### Densities of crystals of space group Pmmm

The densities in the following table were computed in VASP 6.6.1 with r2SCAN, for 18 crystals of space group Pmmm. The mean atomic mass is given by the formula alone, so it is not a calculated result.

| crystal | mean atomic mass (u) | density (g/cm³) |
|---|---|---|
| ZrGeO4 | 37.98 | 5.6 |
| NbV3Si4 | 44.76 | 5.5 |
| ZrNb3C4 | 52.25 | 7.4 |
| Re3MoO12 | 52.91 | 6.6 |
| HfTi2VSi4 | 54.69 | 6.1 |
| TaRuO4 | 57.67 | 8.5 |
| HfTi2NbSi4 | 59.93 | 6.4 |
| CaMgSnPBr3 | 64.83 | 3.9 |
| TaWMo2Si8 | 65.11 | 7.9 |
| HfTi2TaSi4 | 70.94 | 7.6 |
| TaWO4 | 71.46 | 10.4 |
| Ti2TaNbCu2Ru2 | 87.35 | 9.7 |
| Co2Cu2AgAuSn2 | 98.40 | 11.0 |
| Zr2SiGeTe8 | 108.66 | 5.7 |
| Ta3Mo5 | 127.82 | 12.9 |
| Cd3Hg3Te5S | 134.09 | 8.2 |
| CdHg2SnTe4 | 142.84 | 8.2 |
| Hf4AlGaPt2 | 150.10 | 13.9 |

Crystals with a higher density mostly have a higher mean atomic mass as well. This does not hold for TaRuO4 and Zr2SiGeTe8. Although TaRuO4 has a higher density, 8.5 g/cm³ against 5.7 g/cm³, its mean atomic mass of 57.67 u is lower than the 108.66 u of Zr2SiGeTe8. With a volume per atom of 31.7 Å³ against 11.2 Å³ for TaRuO4, the atoms of Zr2SiGeTe8 are spread over more space, and that is why Zr2SiGeTe8 has the lower density even though its atoms are heavier. Compare ZrGeO4 and Zr2SiGeTe8. Their densities are 5.6 g/cm³ and 5.7 g/cm³, nearly equal, but their mean atomic masses are 37.98 u and 108.66 u.